### Computed bulk modulus and longitudinal speed of sound for crystals that contain indium

For 13 crystals that contain indium, the bulk modulus and longitudinal speed of sound were calculated in UPET with PET-OMat-S, and the table collects the results.

```
crystal,structure,bulk modulus (GPa),longitudinal speed of sound (km/s)
In4BSb5,Cm,43,3.6
SrLiAlIn2P4,P-42m,50,4.5
Ga2InAs2P,Imm2,60,4.7
NaInPtPb,F-43m,62,2.8
Al5InAs4P2,Pmm2,68,5.8
AlGaInP3,P3m1,70,5.8
In2NiCu,C2/m,87,4.1
Sc3Al2InN6,P31m,146,7.5
YInN2,Cmmm,150,6.2
MgAlInO4,R3m,154,7.2
Al2GaInN4,P-42m,165,7.6
Al2InN3,P-3m1,200,8.0
ScGa2InB4N8,C2,225,8.5
```

At the top of the range in bulk modulus stood ScGa2InB4N8 with 225 GPa, and at the bottom In4BSb5 with 43 GPa. As a tendency, crystals with a higher longitudinal speed of sound also showed a higher bulk modulus. SrLiAlIn2P4 and NaInPtPb went against this. SrLiAlIn2P4 had the higher longitudinal speed of sound, 4.5 km/s against 2.8 km/s, but its bulk modulus, 50 GPa, was lower than the 62 GPa of NaInPtPb. The mean bulk modulus was 177 GPa for the 5 crystals that contain nitrogen, against 74 GPa for the rest.